Worked example: maximum atomic spin moment and maximum gap near the Fermi level for point defects in crystals that contain nitrogen

This exercise uses calculated data for 9 point defects in crystals that contain nitrogen. The table gives maximum atomic spin moment and maximum gap near the Fermi level, obtained with PBEsol+D3 in SIESTA. The crystal structures were relaxed beforehand with PBEsol.

| crystal | crystal structure | defect | max. spin moment of an atom (μB) | max. gap near the Fermi level (eV) |
|---|---|---|---|---|
| Al2GaN3 | Cm | Pb-doped, cell of 36 atoms | 0.20 | 1.8 |
| Si3N4 | I-43d | N vacancy, cell of 27 atoms | 0.20 | 1.8 |
| Mg2SiGeN4 | P2_1 | B-doped, cell of 32 atoms | 0.21 | 3.2 |
| La2NCl3 | Ibam | Cl interstitial, cell of 25 atoms | 0.22 | 3.2 |
| AlN | wurtzite | N vacancy, −0.5% biaxial strain in the (0001) plane, cell of 35 atoms | 0.24 | 2.7 |
| Si5GeN8 | I-4 | N vacancy (next to 3 Si), cell of 27 atoms | 0.29 | 1.2 |
| LiNO3 | R-3c | N vacancy, cell of 39 atoms | 0.38 | 1.1 |
| AlGa4InN6 | Cm | N interstitial, cell of 37 atoms | 0.50 | 0.3 |
| LaN3O6 | R3m | 16.7% C | 0.58 | 1.0 |

Compare any two crystals in the table. In most cases, the one with the larger maximum atomic spin moment has the smaller maximum gap near the Fermi level. The Cl interstitial in La2NCl3 and Pb-doped Al2GaN3 run against this tendency. Although the Cl interstitial in La2NCl3 has the larger maximum atomic spin moment (0.22 μB, compared with 0.20 μB for Pb-doped Al2GaN3), its maximum gap near the Fermi level of 3.2 eV is larger than the 1.8 eV of Pb-doped Al2GaN3.